Table of net spin moment per atom, density of states near the Fermi level and degree of spin polarisation near the Fermi level, crystals that contain molybdenum

Calculated values (LDA, SIESTA) of the net spin moment per atom, density of states near the Fermi level and degree of spin polarisation near the Fermi level are tabulated for 9 crystals that contain molybdenum. The crystal structures had been relaxed beforehand with PBE+D3(BJ). Unlike the other columns, the mean atomic mass is fixed by the formula.

```
crystal	structure	net moment per atom (μB)	DOS within 0.2 eV of the Fermi level (states/eV per atom)	degree of spin polarisation (%)	mean atomic mass (u)
MoPF	P-6m2	0.10	0.9	28.2	48.64
MoSbF	P-6m2	0.32	0.9	39.9	78.90
MoAsF	P-6m2	0.11	0.8	32.8	63.29
VMoTe2S2	P-6m2	0.08	0.7	6.1	77.70
ReMoSe2S2	P-6m2	0.05	0.5	3.4	84.04
VMoTeS3	P3m1	0.07	0.5	29.3	61.78
ReMo2SeS5	P3m1	0.05	0.4	10.3	68.60
VMoTe2S2	P3m1	0.11	0.4	46.2	77.70
VMoSe4	P-6m2	0.13	0.4	26.2	77.13
```

Crystals with a larger net spin moment per atom mostly have a higher degree of spin polarisation near the Fermi level as well. An exception is VMoSe4: its net spin moment per atom is larger than that of VMoTeS3 (0.13 μB against 0.07 μB), yet its degree of spin polarisation near the Fermi level is lower (26.2 % against 29.3 %). VMoTe2S2 (P3m1) has the highest degree of spin polarisation near the Fermi level (46.2 %) and ReMoSe2S2 the lowest degree of spin polarisation near the Fermi level (3.4 %). Mean degree of spin polarisation near the Fermi level: 13.3 % for the 3 crystals that contain selenium, 30.4 % for all others. With only one element changing down its group, the degree of spin polarisation near the Fermi level increases throughout: MoPF 28.2 %, MoAsF 32.8 %, MoSbF 39.9 %.